Set: 7 nitrogen vacancies. Quantities: defect formation energy and maximum shift of a host atom. Source: PET-OMat-S calculations in UPET.

<table>
<tr><th>crystal</th><th>crystal structure</th><th>defect</th><th>defect formation energy (eV)</th><th>max. shift of a host atom (Å)</th></tr>
<tr><td>GaAlN2</td><td>P3m1</td><td>N vacancy (site 4 of 6), cell of 47 atoms</td><td>2.7</td><td>0.0</td></tr>
<tr><td>Mg2AlIN2</td><td>I-4m2</td><td>N vacancy, cell of 29 atoms</td><td>2.8</td><td>0.2</td></tr>
<tr><td>Hf2TiCN2</td><td>P3m1</td><td>N vacancy (site 1 of 4), cell of 35 atoms</td><td>3.1</td><td>0.2</td></tr>
<tr><td>Hf2CN</td><td>R-3m</td><td>N vacancy, cell of 27 atoms</td><td>3.5</td><td>0.1</td></tr>
<tr><td>Nb4CN3</td><td>Fmm2</td><td>N vacancy (site 2 of 2), cell of 23 atoms</td><td>4.0</td><td>0.0</td></tr>
<tr><td>Al2B3N5</td><td>Cm</td><td>N vacancy (site 1 of 5), cell of 29 atoms</td><td>4.3</td><td>0.3</td></tr>
<tr><td>Al5InN6</td><td>P3m1</td><td>N vacancy (site 1 of 6), cell of 47 atoms</td><td>4.5</td><td>0.0</td></tr>
</table>

The defect formation energy is highest for the N vacancy in Al5InN6 and lowest for the N vacancy in GaAlN2. The two values are 4.5 eV and 2.7 eV. No clear trend links the defect formation energy to the maximum shift of a host atom here. Neutral defects only. The reference for exchanged atoms is the pure elements.